### Table of distance to the site's neighbours, change in volume per atom, density of states near the Fermi level and substitution energy for tin-doped crystals that contain phosphorus

The table lists the distance to the site's neighbours, change in volume per atom, density of states near the Fermi level and substitution energy of 6 tin-doped crystals that contain phosphorus, calculated with PBEsol in the unnamed plane-wave code.

| crystal | crystal structure | defect | mean distance to neighbours (Å) | change in volume (%) | DOS within 0.4 eV of the Fermi level (states/eV per atom) | substitution energy (eV) |
|---|---|---|---|---|---|---|
| AlInSbP | R3m | Sn-doped, cell of 28 atoms | 2.6763 | −0.577 | 0.2 | 0.478 |
| Sc2BiP | P6_3/mmc | Sn-doped, cell of 32 atoms | 3.0354 | −0.478 | 0.6 | 0.105 |
| In2SbP | R3m | Sn-doped, cell of 28 atoms | 2.7374 | −0.213 | 0.1 | 0.636 |
| AlP | NiAs type | Sn-doped, cell of 72 atoms | 2.6276 | 1.008 | 0.2 | 1.334 |
| In3Sb2P | P3m1 | Sn-doped, cell of 24 atoms | 2.8304 | 1.015 | 0.1 | 0.514 |
| Th4AsP3 | Im-3m | Sn-doped, cell of 32 atoms | 3.1339 | 1.437 | 0.7 | 2.314 |

No crystal in the table exceeds the substitution energy of Sn-doped Th4AsP3, which is 2.314 eV. None falls below that of Sn-doped Sc2BiP, which is 0.105 eV. Where the substitution energy is higher, the change in volume per atom is mostly larger too. Sn-doped AlInSbP and Sn-doped Sc2BiP depart from this. Sn-doped AlInSbP has the higher substitution energy (0.478 eV against 0.105 eV), yet its change in volume per atom is smaller (−0.577 % against −0.478 %). For the 3 entries that contain indium, the mean substitution energy comes to 0.543 eV. For the rest it is 1.251 eV.

The defects are neutral. Their energies refer to atoms exchanged with the pure elements.